For 19 crystals of space group Cm, the mean nearest-neighbour distance, formation energy, effective hole mass and effective electron mass have been calculated with PBEsol, using VASP. The results are collected in the table below.

| crystal | mean nearest-neighbour distance (Å) | formation energy (eV/atom) | hole mass (mₑ) | electron mass (mₑ) |
|---|---|---|---|---|
| Sc3AlGa3N7 | 2.090 | -1.106 | 0.439 | 0.415 |
| Zn5Te3Se2 | 2.518 | -0.490 | 0.194 | 0.084 |
| Al3Ga2In3N8 | 1.941 | -0.660 | 0.379 | 0.140 |
| Si5GeC6 | 1.889 | -0.160 | 0.474 | 0.294 |
| Cd7HgTe8 | 2.811 | -0.343 | 0.127 | 0.043 |
| AlGa9In2N12 | 1.946 | -0.573 | 0.454 | 0.153 |
| Al3In3As4P2 | 2.474 | -0.316 | 0.162 | 0.072 |
| Al2Ga3Sb4As | 2.578 | -0.153 | 0.091 | 0.040 |
| Ge2BiSbS5 | 2.538 | -0.270 | 0.319 | 0.151 |
| TaNbAl2O8 | 1.864 | -2.992 | 2.748 | 1.429 |
| Cd6TeSe2S3 | 2.576 | -0.541 | 0.213 | 0.074 |
| LaSc3Bi2O9 | 2.145 | -2.711 | 1.181 | 0.921 |
| Al5InSb4As2 | 2.565 | -0.171 | 0.176 | 0.116 |
| Ga3InAsP3 | 2.384 | -0.312 | 0.152 | 0.077 |
| Al4In2SbAs3P2 | 2.450 | -0.310 | 0.191 | 0.100 |
| Y2GaIn3N6 | 2.104 | -0.587 | 1.476 | 0.223 |
| MgZn3Hg2Se6 | 2.492 | -0.588 | 0.150 | 0.055 |
| Mg5Zn3Se4S4 | 2.432 | -1.066 | 0.513 | 0.187 |
| YAl2Ga4InN8 | 1.940 | -0.817 | 2.277 | 0.184 |

Among all entries, the effective electron mass is largest for TaNbAl2O8, with 1.429 mₑ, and smallest for Al2Ga3Sb4As, with 0.040 mₑ. Where the effective electron mass is larger, the effective hole mass is usually larger too. This does not hold for Sc3AlGa3N7 and YAl2Ga4InN8. The effective electron mass is 0.415 mₑ for Sc3AlGa3N7 and 0.184 mₑ for YAl2Ga4InN8, while the effective hole mass is 0.439 mₑ and 2.277 mₑ, so the effective hole mass of Sc3AlGa3N7 is smaller.